**Calculated volume per atom and density of crystals of space group R-3m**

For 12 crystals of space group R-3m, the table gives the volume per atom and density as PET-MAD-S 1.6 calculations in UPET yield them. We derive the mean atomic mass from the formula rather than from the calculations.

```
crystal     mean atomic mass (u)  volume per atom (Å³)  density (g/cm³)
LiVO2                       22.5                   8.2            4.531
Ti5CN4                      30.7                   9.7            5.267
CaZnO2                      34.4                  11.6            4.934
Ti2C                        35.9                  13.3            4.498
Zr5CN4                      52.4                  12.4            7.047
Al2Cu3Rh3                   69.2                  13.2            8.710
NaAgBr2                     72.7                  25.2            4.781
MgZn4GaOs2                  92.0                  14.2           10.758
Hf5CN4                      96.0                  11.8           13.498
Ga2GeTe4                   103.2                  27.0            6.351
InAuSn                     143.5                  24.6            9.692
InPb                       161.0                  28.8            9.273
```

The table shows a tendency for the mean atomic mass to increase along with the volume per atom. Compare Ti2C with Hf5CN4: the volume per atom of Ti2C, 13.3 Å³, exceeds that of Hf5CN4, 11.8 Å³, yet the mean atomic mass of Ti2C, 35.9 u, is lower than the 96.0 u of Hf5CN4.

The volume per atom shows no steady trend as one element descends its group: Ti5CN4 9.7 Å³, Zr5CN4 12.4 Å³, Hf5CN4 11.8 Å³. Averaged over the 4 crystals that contain carbon, the volume per atom comes to 11.8 Å³, compared with 19.1 Å³ for the rest.